Films with (100) faces, calculated density of states near the Fermi level and work function

For 16 films with (100) faces we calculated the density of states near the Fermi level and work function with LDA in SIESTA 5.4.2. The values are set out in the following table. The geometries used here are those obtained from an earlier relaxation with PBEsol.

| crystal | crystal structure | film | DOS within 0.2 eV of the Fermi level (states/eV per atom) | work function (eV) |
|---|---|---|---|---|
| Ni3Pd(100) | Pmmn | 8.3 Å | 1.984 | 5.4 |
| PdSi(100) | Pnma | 11.1 Å | 0.360 | 5.0 |
| NiRhAs(100) | P4/nmm | 8.9 Å | 0.563 | 4.9 |
| NiPtMo(100) | Imm2 | 5.4 Å | 0.777 | 4.9 |
| Co4Pd3(100) | – | 10 Å, Pd at the surface | 1.098 | 4.8 |
| TiNbSi4(100) | Pmma | 7.1 Å | 0.455 | 4.5 |
| CaMnFeAs2(100) | I-4m2 | 3.8 Å | 0.744 | 4.5 |
| Al5Cu(100) | Cmmm | 5.9 Å | 0.438 | 4.4 |
| CoB(100) | Pnma | 7.6 Å | 0.670 | 4.3 |
| TaWMo(100) | – | 8 Å, Mo at the surface | 0.971 | 3.8 |
| ScVSn2(100) | Pmn2_1 | 6.4 Å | 0.709 | 3.7 |
| NaMnSb(100) | P4/nmm | 10.8 Å | 0.780 | 3.4 |
| SrSnP(100) | P4/nmm | 8.6 Å | 0.351 | 3.2 |
| Zr2N(100) | rutile | 5.4 Å | 1.307 | 2.8 |
| Rb4K11Ba6Sb9(100) | – | 9 Å, Rb at the surface | 0.242 | 1.8 |
| Ba2Ca5(100) | C2/m | 13.1 Å | 1.279 | 1.4 |

Ni3Pd(100) shows the highest density of states near the Fermi level in the table, at 1.984 states/eV per atom, whilst Rb4K11Ba6Sb9(100) shows the lowest, at 0.242 states/eV per atom. The work function and the density of states near the Fermi level do not appear to be related in any consistent way here. Averaged over the 3 crystals that contain palladium, the density of states near the Fermi level is 1.147 states/eV per atom. For the others the mean is 0.714 states/eV per atom.